## Table of volume per atom and lattice parameter c for crystals of space group R3 that contain oxygen

The table lists the volume per atom and lattice parameter c of 11 crystals of space group R3 that contain oxygen, calculated with PET-MAD-S 1.6 in UPET.

\begin{tabular}{lrr}
\hline
crystal & volume per atom (Å³) & c (Å) \\
\hline
AlGa2InO6 & 10.02 & 13.5841 \\
MgCdGe2O6 & 10.47 & 14.2576 \\
Mg2TiSnO6 & 10.76 & 13.9813 \\
Ti2ZnGeO6 & 11.03 & 14.6049 \\
ScGaO3 & 11.05 & 13.8977 \\
Sc3GaO6 & 11.16 & 14.0428 \\
NaTi2BiO6 & 11.76 & 13.6478 \\
LuGaIn2O6 & 12.05 & 14.3233 \\
MgCdSn2O6 & 12.07 & 14.4240 \\
HfCd2GeO6 & 12.16 & 14.7830 \\
MgCdPb2O6 & 13.09 & 14.6120 \\
\hline
\end{tabular}

- HfCd2GeO6 has the largest lattice parameter c in the table (14.7830 Å), and AlGa2InO6 has the smallest lattice parameter c (13.5841 Å).
- A larger lattice parameter c mostly goes with a larger volume per atom.
- MgCdGe2O6 has a larger lattice parameter c than NaTi2BiO6, 14.2576 Å against 13.6478 Å, but a smaller volume per atom, 10.47 Å³ against 11.76 Å³. This runs against the trend.
- Likewise, Ti2ZnGeO6 has a larger lattice parameter c than Sc3GaO6 (14.6049 Å vs. 14.0428 Å) but the smaller volume per atom of the two (11.03 Å³ vs. 11.16 Å³).
- In the series MgCdGe2O6 14.2576 Å, MgCdSn2O6 14.4240 Å, MgCdPb2O6 14.6120 Å, one element moves down its group, and the lattice parameter c rises at each step.
- Splitting the table into the 4 crystals that contain cadmium and the rest gives mean lattice parameters c of 14.5191 Å and 14.0117 Å.